# Crystals that contain germanium: mean nearest-neighbour distance and density

The values in the table come from r2SCAN+rVV10 calculations in the unnamed plane-wave code and give the mean nearest-neighbour distance and density of 10 crystals that contain germanium. The formula fixes the mean atomic mass, so this column does not depend on the calculations.

| crystal | mean atomic mass (u) | mean nearest-neighbour distance (Å) | density (g/cm³) |
|---|---|---|---|
| TiPdGe (P-62m) | 76 | 2.555 | 8.2 |
| GeTe2 (CdI2 type) | 109 | 2.896 | 6.7 |
| In2CdGeO4 (P-3m1) | 60 | 2.030 | 6.6 |
| GeSb2Te4 (I-4m2) | 118 | 2.988 | 6.3 |
| GeSn3C2 (P3m1) | 75 | 2.313 | 6.2 |
| ScInGe2Te5 (P3m1) | 105 | 2.903 | 6.0 |
| Ti4SiGe3 (Cm) | 55 | 2.570 | 5.3 |
| Ge2TeS (P2_1/m) | 76 | 2.514 | 5.1 |
| CdGeSe2 (P-6m2) | 86 | 2.594 | 4.6 |
| Si5GeC4 (P3m1) | 26 | 1.932 | 3.4 |

The mean nearest-neighbour distance ranges from 1.932 Å for Si5GeC4 to 2.988 Å for GeSb2Te4. In most cases, a crystal with a higher mean atomic mass also has a larger mean nearest-neighbour distance. The tendency does not hold for GeSn3C2 and Ti4SiGe3. With 75 u against 55 u, GeSn3C2 has the higher mean atomic mass, yet its mean nearest-neighbour distance is smaller: 2.313 Å against 2.570 Å.